For 11 crystals of two elements, we calculated the density and volume per atom with HSE06, using VASP 6.6.1. The results are collected in the table. Unlike the other columns, the mean atomic mass comes straight from the formula and not from the calculations.

| crystal | structure | density (g/cm³) | mean atomic mass (u) | volume per atom (Å³) |
|---|---|---|---|---|
| HfC | rock salt | 12.8 | 95.3 | 12.4 |
| PtSe | rock salt | 12.7 | 137.0 | 17.9 |
| HfGe | CsCl type | 11.1 | 125.6 | 18.8 |
| SnAs | rock salt | 6.9 | 96.8 | 23.4 |
| TiSe | CsCl type | 6.5 | 63.4 | 16.1 |
| ZrB | rock salt | 5.8 | 51.0 | 14.6 |
| BaTe | rock salt | 5.0 | 132.5 | 44.1 |
| GaF | CsCl type | 4.6 | 44.4 | 15.9 |
| GaF | zinc blende | 3.2 | 44.4 | 22.9 |
| CaB6 | Pm-3m | 2.5 | 15.0 | 10.1 |
| KCl | CsCl type | 2.2 | 37.3 | 27.7 |

Crystals with a higher density tend to have a higher mean atomic mass as well. One exception is HfC, whose density of 12.8 g/cm³ is higher than the 5.0 g/cm³ of BaTe, whilst its mean atomic mass, 95.3 u, is lower than 132.5 u. Although the atoms of BaTe are heavier than those of HfC, they occupy more space (44.1 Å³ per atom against 12.4 Å³). Since density is mean atomic mass over volume per atom, this explains why BaTe has the lower density. With 12.8 g/cm³, the density of HfC is the highest in this table. The density of KCl, 2.2 g/cm³, is the lowest.